A table of Grüneisen parameter, basal-plane thermal expansion coefficient at 300 K and effective electron mass for crystals that contain nitrogen

Each row of the table is one of 11 crystals that contain nitrogen, and the columns give the Grüneisen parameter, basal-plane thermal expansion coefficient at 300 K and effective electron mass. These numbers were not measured but calculated, with PBEsol in Quantum ESPRESSO.

```
crystal	structure	Grüneisen parameter at 300 K	basal-plane thermal expansion coefficient at 300 K (×10⁻⁶/K)	electron mass (mₑ)
B3AsN2	I-4m2	0.99	3.43	0.261
GaInN2	R-3m	2.48	13.58	0.276
Sc2AlN3	P-3m1	1.78	7.63	0.294
InB2N3	P3m1	1.62	10.17	0.296
Al2GaN3	P-3m1	1.84	8.06	0.355
Sc2GaN3	P-3m1	1.97	8.70	0.383
MgGeN2	R-3m	1.66	8.88	0.395
B3PN2	I-4m2	0.89	2.73	0.413
AlBN2	P-4m2	1.01	3.96	0.425
ScGaN2	R-3m	2.04	9.31	0.491
NaTaN2	R-3m	2.26	13.54	0.597
```

The Grüneisen parameter spans a range from 0.89 for B3PN2 up to 2.48 for GaInN2. These are the smallest and largest values in the table. In this table, a larger Grüneisen parameter mostly comes with a larger basal-plane thermal expansion coefficient at 300 K. We should read this as a tendency, since not every pair of crystals follows it. We can see an exception when we compare Al2GaN3 with InB2N3. Al2GaN3 has the larger Grüneisen parameter (1.84 against 1.62), and yet its basal-plane thermal expansion coefficient at 300 K of 8.06 ×10⁻⁶/K is smaller than the 10.17 ×10⁻⁶/K of InB2N3. The 4 crystals that contain boron have a mean Grüneisen parameter of 1.13, while the rest have a mean of 2.00.